# Crystals with the bcc structure: Young's modulus and density

The table below lists Young's modulus and density for 6 crystals with the bcc structure. All values were calculated with WC in SIESTA 5.4.2.

| crystal | Young's modulus (GPa) | density (g/cm³) |
|---|---|---|
| Na | 9.79 | 1.0 |
| Sr | 23.39 | 3.0 |
| Ta | 187.30 | 17.0 |
| Fe | 243.75 | 8.4 |
| Mo | 330.57 | 10.3 |
| W | 410.26 | 19.3 |

W has the highest density in the table, at 19.3 g/cm³. Na has the lowest, at 1.0 g/cm³. Crystals with a higher Young's modulus mostly have a higher density as well. It is a tendency, not a strict rule. Fe and Ta go against this. Fe has the higher Young's modulus, 243.75 GPa against 187.30 GPa. Yet its density is lower, 8.4 g/cm³ against 17.0 g/cm³.